## Outward shift of the neighbours, defect formation energy and maximum shift of a host atom of point defects in crystals that contain cobalt: calculated values

Calculations were carried out with MACE 0.3.16 at the MACE-MPA-0 level for 11 point defects in crystals that contain cobalt. The outward shift of the neighbours, defect formation energy and maximum shift of a host atom obtained are listed below.

| crystal | crystal structure | defect | mean outward shift of neighbours (Å) | defect formation energy (eV) | max. shift of a host atom (Å) |
|---|---|---|---|---|---|
| TiCoPd3Si10 | R3m | Pd-on-Si antisite (site 9 of 10), cell of 45 atoms | 0.1 | -1.453 | 0.517 |
| FeCoB2 | Pmn2_1 | Co-on-B antisite (site 2 of 2), cell of 32 atoms | 0.1 | 2.930 | 0.216 |
| CoIrSiGe | P2_1 | Ir-on-Co antisite, cell of 32 atoms | 0.1 | 0.153 | 0.114 |
| ScCoTe | P-43m | Co vacancy, cell of 23 atoms | 0.0 | 0.392 | 0.390 |
| AlCo | C2/m | Co-on-Al antisite, cell of 36 atoms | 0.0 | 2.159 | 0.045 |
| Fe3CoNi8 | Cmmm | Ni vacancy (site 2 of 3), cell of 23 atoms | 0.0 | 1.725 | 0.078 |
| Co2Ir | CdI2 type | Co-on-Ir antisite, cell of 27 atoms | 0.0 | -0.289 | 0.037 |
| CoNiSi4 | P4/mmm | Co-on-Ni antisite, cell of 24 atoms | 0.0 | -0.357 | 0.033 |
| CoCu6Pt | P4/mmm | Cu-on-Pt antisite, cell of 32 atoms | 0.0 | 0.520 | 0.037 |
| Ti3Co20B6 | Fm-3m | B-on-Co antisite (14-fold site), cell of 29 atoms | -0.1 | 1.169 | 0.162 |
| MnBe2Co | Heusler | Mn vacancy, cell of 31 atoms | -0.2 | 1.241 | 0.187 |

Among the crystals listed, the defect formation energy is highest for the Co-on-B antisite in FeCoB2, at 2.930 eV, and lowest for the Pd-on-Si antisite in TiCoPd3Si10, at -1.453 eV. The outward shift of the neighbours and the defect formation energy appear to be unrelated within this set. A mean defect formation energy of -0.552 eV is obtained for the 3 crystals that contain silicon, compared with 1.231 eV for the rest.

The energies given are for neutral defects, with atoms taken from or given to the pure elements.